Calculations with PBE in the unnamed plane-wave code gave the density and formation energy of 7 crystals that contain arsenic. The table shows the results.

| crystal | density (g/cm³) | formation energy (eV/atom) |
|---|---|---|
| AlGa3SbAsP2 (Pm) | 4.34 | -0.319 |
| Ge3As4 (Fd-3m) | 5.32 | 0.236 |
| TiMnSbAs (P3m1) | 6.59 | -0.389 |
| In4CdAs4Te (R3m) | 5.38 | -0.261 |
| AlGa2InAs4 (Cm) | 4.82 | -0.341 |
| Cd2Sn2As3P (C2) | 5.22 | -0.131 |
| Tl3AsSeS2 (Cm) | 6.55 | -0.319 |

In this set, the formation energy does not follow the density in any clear way.